**Lattice parameter a and density of crystals of space group P3m1 that contain carbon**

The table below gives the lattice parameter a and density of 12 crystals of space group P3m1 that contain carbon, calculated with r2SCAN+rVV10 in VASP. The mean atomic mass comes from the formula of each crystal rather than from the calculations.

```
crystal	a (Å)	density (g/cm³)	mean atomic mass (u)
Si3GeC2	3.017	3.67	30.15
Si4Ge3Sn2C3	3.381	4.81	50.31
Si3SnPbC3	3.121	6.14	55.77
Ge3C	3.601	5.57	57.48
HfTiNb2C2N2	3.068	8.85	58.03
HfTiC2	3.724	7.73	62.59
SiSn3C2	3.254	6.01	68.04
Zr2Ge2SnC	3.305	5.86	76.40
ZrHf2C2N	3.265	10.95	81.04
TaNb2WC2	3.113	11.69	95.77
Ge2Sn3Pb3C4	3.660	7.59	97.59
Ta3Ge2Pb3C4	3.476	9.92	113.15
```

On the whole, the density and the mean atomic mass rise together: a higher density mostly goes with a higher mean atomic mass. The trend does not hold for HfTiNb2C2N2 and Zr2Ge2SnC. Although HfTiNb2C2N2 has a higher density (8.85 g/cm³ versus 5.86 g/cm³), its mean atomic mass is lower, at 58.03 u compared with 76.40 u. Although the atoms of Zr2Ge2SnC are heavier than those of HfTiNb2C2N2, Zr2Ge2SnC is less dense. Its volume per atom of 21.66 Å³, compared with 10.88 Å³, more than offsets the extra mass.